12 crystals of space group P6/mmm. Columns: volume per atom and density. Values calculated with r2SCAN, run in the unnamed plane-wave code. The mean atomic mass column comes from the formula, not from the calculations.

| crystal | mean atomic mass (u) | volume per atom (Å³) | density (g/cm³) |
|---|---|---|---|
| ScSi2 | 34 | 16.8 | 3.33 |
| ZrSi2 | 49 | 16.6 | 4.92 |
| Al2Cu | 39 | 15.1 | 4.30 |
| Zr2B | 64 | 16.5 | 6.50 |
| AlNi2 | 48 | 11.6 | 6.89 |
| Rh | 103 | 14.1 | 12.11 |
| S | 32 | 23.8 | 2.24 |
| AlFe2 | 46 | 12.7 | 6.04 |
| Mg | 24 | 24.9 | 1.62 |
| TaN | 97 | 11.5 | 14.06 |
| CoSn | 89 | 16.6 | 8.88 |
| Ti | 48 | 17.1 | 4.66 |

The largest volume per atom belongs to Mg (24.9 Å³) and the smallest to TaN (11.5 Å³). In most rows a higher density goes with a smaller volume per atom. Counterexample: density of CoSn is higher than that of AlFe2 (8.88 g/cm³, 6.04 g/cm³), yet the volume per atom of CoSn is larger (16.6 Å³, 12.7 Å³). CoSn is the denser of the two even though its volume per atom is larger. The reason is atomic mass: the mean for CoSn is 89 u, against 46 u for AlFe2. ZrSi2 and Al2Cu also go against the trend: ZrSi2 has the higher density (4.92 g/cm³ vs. 4.30 g/cm³), but its volume per atom is larger (16.6 Å³ vs. 15.1 Å³). Density of ZrSi2 exceeds that of Al2Cu while its volume per atom is larger. Explanation: heavier atoms, with a mean atomic mass of 49 u for ZrSi2 and 39 u for Al2Cu. Averaged over the 3 crystals that contain aluminium, the volume per atom is 13.1 Å³. Over the rest it is 17.5 Å³.